### Calculated mean nearest-neighbour distance and density for crystals of space group P4/mmm that contain rhenium

The table lists the mean nearest-neighbour distance and density of 8 crystals of space group P4/mmm that contain rhenium, calculated with PET-OMAD-S in UPET. The column for mean atomic mass is derived from the formula and does not depend on the calculations.

| crystal | mean atomic mass (u) | mean nearest-neighbour distance (Å) | density (g/cm³) |
|---|---|---|---|
| CrReO6 | 42 | 1.83 | 5.60 |
| Re3MoO12 | 53 | 1.87 | 6.62 |
| Sr2LiReO6 | 46 | 2.06 | 6.42 |
| ReMoO6 | 47 | 1.87 | 5.86 |
| Ti2FeRe | 84 | 2.61 | 10.26 |
| CuRe | 125 | 2.55 | 15.81 |
| ReWO6 | 58 | 1.88 | 7.17 |
| RhRe | 145 | 2.66 | 17.22 |

The density ranges from 5.60 g/cm³ for CrReO6 to 17.22 g/cm³ for RhRe. Crystals with a higher mean atomic mass tend to have a higher density. ReMoO6 and Sr2LiReO6 run counter to this trend. The mean atomic mass is 47 u for ReMoO6 and 46 u for Sr2LiReO6, whereas the density is 5.86 g/cm³ and 6.42 g/cm³, so that the density of ReMoO6 is lower despite its higher mean atomic mass. Density equals the mean atomic mass divided by the volume per atom. For ReMoO6 the heavier atoms are more than offset by the larger volume per atom, 13.392 Å³ against 12.003 Å³ for Sr2LiReO6, so ReMoO6 is the less dense of the two. The 5 crystals that contain oxygen have a mean density of 6.33 g/cm³, the others one of 14.43 g/cm³.